This table holds density, minimum direct gap and mean nearest-neighbour distance for 12 crystals that contain lutetium. The values come from r2SCAN calculations in VASP. No calculation enters the mean atomic mass, which follows from the formula.

| crystal | structure | density (g/cm³) | minimum direct gap (eV) | mean nearest-neighbour distance (Å) | mean atomic mass (u) |
|---|---|---|---|---|---|
| LaLuScAlO6 | R3 | 6.283 | 4.42 | 2.0296 | 48.18 |
| LuInSi2O7 | C2 | 5.615 | 4.20 | 1.7272 | 41.63 |
| LuBi2BrO4 | P4/mmm | 8.912 | 2.15 | 2.4002 | 92.10 |
| LuCN | C2/m | 8.439 | 1.57 | 1.6851 | 67.00 |
| La2LuAlO6 | P-6m2 | 6.420 | 4.02 | 2.0952 | 57.58 |
| LuTlS2 | R-3m | 7.341 | 2.93 | 2.8299 | 110.87 |
| Cs3LuBr6 | Fm-3m | 3.836 | 4.76 | 3.1167 | 105.31 |
| LuSc2InN4 | P2/m | 7.367 | 1.12 | 2.2796 | 54.47 |
| LuYO3 | P6_3/mmc | 6.963 | 3.57 | 2.2061 | 62.37 |
| LaLuO3 | cubic perovskite | 7.964 | 1.82 | 2.2878 | 72.38 |
| LuYTa2O8 | C2 | 8.616 | 4.72 | 1.9622 | 62.81 |
| Ba2LuNbO6 | Fm-3m | 7.219 | 3.47 | 2.2118 | 63.85 |

The mean nearest-neighbour distance is largest for Cs3LuBr6 (3.1167 Å) and smallest for LuCN (1.6851 Å). Where the mean atomic mass is higher, the mean nearest-neighbour distance is mostly larger as well. Compare LuCN and LuSc2InN4: the mean atomic mass is 67.00 u against 54.47 u, the mean nearest-neighbour distance 1.6851 Å against 2.2796 Å, so LuCN combines a higher mean atomic mass with a mean nearest-neighbour distance that is smaller. Some of these crystals exist only on paper, and calculations of this kind cannot show whether all of them can be made.